We calculated the ionisation energy and electron affinity of 12 sheets that contain germanium. The method was PBEsol, and the program was VASP. The results are in the table. We did not relax the structures here. That had been done earlier with PBE.

| crystal | ionisation energy (eV) | electron affinity (eV) |
|---|---|---|
| GeSnSb4Te8 | 4.8 | 4.341 |
| GeS | 5.0 | 3.433 |
| Ge4SeS3 | 4.8 | 3.456 |
| GeBrN | 6.5 | 5.058 |
| GeSnBi4Te8 | 5.1 | 4.436 |
| GeSe | 4.6 | 3.512 |
| GeSnSe4 | 5.8 | 5.622 |
| GeSnSe2S2 | 5.9 | 5.665 |
| Ge4Se3S | 4.6 | 3.501 |
| GeAsSe | 5.7 | 3.954 |
| Ge2SeS | 4.7 | 3.484 |
| GeBiSbTe4 | 5.1 | 4.311 |

GeSnSe2S2 had the largest electron affinity in the table, 5.665 eV. GeS had the smallest, 3.433 eV. A larger electron affinity generally went with a higher ionisation energy. This was a tendency, not a strict rule. An exception appeared with GeSe. Its electron affinity of 3.512 eV exceeded the 3.433 eV of GeS. Its ionisation energy of 4.6 eV was nonetheless lower than that of GeS, which was 5.0 eV. The mean electron affinity was 5.016 eV for the 4 crystals that contain tin. It was 3.839 eV for all other crystals.